Here are 11 crystals of space group P3m1 that contain arsenic with their formation energy and transverse speed of sound, calculated with PET-OMAD-S using UPET 0.3.1.

| crystal | formation energy (eV/atom) | transverse speed of sound (km/s) |
|---|---|---|
| In6Sb2AsP3 | -0.1185 | 2.1 |
| Ga3Sb2As | -0.1625 | 2.3 |
| Ga3InAsN3 | -0.1696 | 2.8 |
| AlGaIn4As6 | -0.2297 | 2.3 |
| AlGaInAs3 | -0.2870 | 2.5 |
| Al3SbAs2 | -0.2965 | 2.9 |
| Al3SbAsP | -0.3229 | 3.0 |
| Ga3As2P | -0.3301 | 2.8 |
| Al6Sb2AsP3 | -0.3386 | 3.1 |
| Ga3AsP2 | -0.3656 | 3.0 |
| Al6SbAs4P | -0.3738 | 3.0 |

There is a tendency for a higher formation energy to come with a lower transverse speed of sound. Against this, Al6Sb2AsP3 has a higher formation energy than Al6SbAs4P (-0.3386 eV/atom against -0.3738 eV/atom), while its transverse speed of sound is higher: 3.1 km/s against 3.0 km/s.

Looking at formation energy, In6Sb2AsP3 comes out highest at -0.1185 eV/atom and Al6SbAs4P lowest at -0.3738 eV/atom. The 4 crystals that contain indium have a mean formation energy of -0.2012 eV/atom, and the others one of -0.3129 eV/atom.